### Shear modulus, longitudinal speed of sound and density in crystals with the cubic perovskite structure

Using the chgnet package and the CHGNet 0.3.0 method, we computed the shear modulus, longitudinal speed of sound and density for 20 crystals with the cubic perovskite structure, and the table gathers them in one place.

| crystal | shear modulus (GPa) | longitudinal speed of sound (km/s) | density (g/cm³) |
|---|---|---|---|
| CsGeCl3 | 10.52 | 3.634 | 3.4 |
| CsGeBr3 | 6.01 | 2.612 | 4.2 |
| CsSnF3 | 11.12 | 3.045 | 4.7 |
| CsMnF3 | 21.88 | 4.383 | 4.8 |
| MgSnO3 | 51.48 | 7.419 | 4.9 |
| SrZrO3 | 62.56 | 6.756 | 5.1 |
| CaSnO3 | 70.51 | 7.399 | 5.1 |
| SrNbO3 | 54.17 | 6.476 | 5.6 |
| BaZrO3 | 69.09 | 6.362 | 6.0 |
| SrSnO3 | 68.88 | 6.425 | 6.1 |
| SrRuO3 | 44.34 | 5.876 | 6.2 |
| BaNbO3 | 49.30 | 5.636 | 6.5 |
| MgTaO3 | 48.14 | 6.166 | 6.5 |
| BaSnO3 | 53.75 | 5.273 | 6.9 |
| BaRuO3 | 55.91 | 5.975 | 7.1 |
| PbZrO3 | 41.22 | 5.453 | 7.7 |
| BaTaO3 | 45.52 | 4.847 | 8.6 |
| SnPbO3 | 55.52 | 4.881 | 8.8 |
| BaIrO3 | 37.08 | 4.880 | 9.2 |
| HfPbO3 | 59.95 | 4.984 | 10.0 |

No crystal here exceeds MgSnO3 in longitudinal speed of sound, which reaches 7.419 km/s, and none falls below CsGeBr3, at 2.612 km/s. Crystals with a higher shear modulus tend to have a higher longitudinal speed of sound as well. Compare HfPbO3 and MgTaO3: the shear modulus is higher for HfPbO3 (59.95 GPa, against 48.14 GPa), while the longitudinal speed of sound is lower (4.984 km/s, against 6.166 km/s). A further exception appears with BaZrO3 and MgSnO3. The shear modulus of BaZrO3 is higher, at 69.09 GPa compared with 51.48 GPa for MgSnO3, but its longitudinal speed of sound, 6.362 km/s, is lower than that of MgSnO3, which is 7.419 km/s. If we separate the 16 crystals that contain oxygen from the rest, the mean longitudinal speed of sound comes to 5.926 km/s for that group and 3.418 km/s for the others.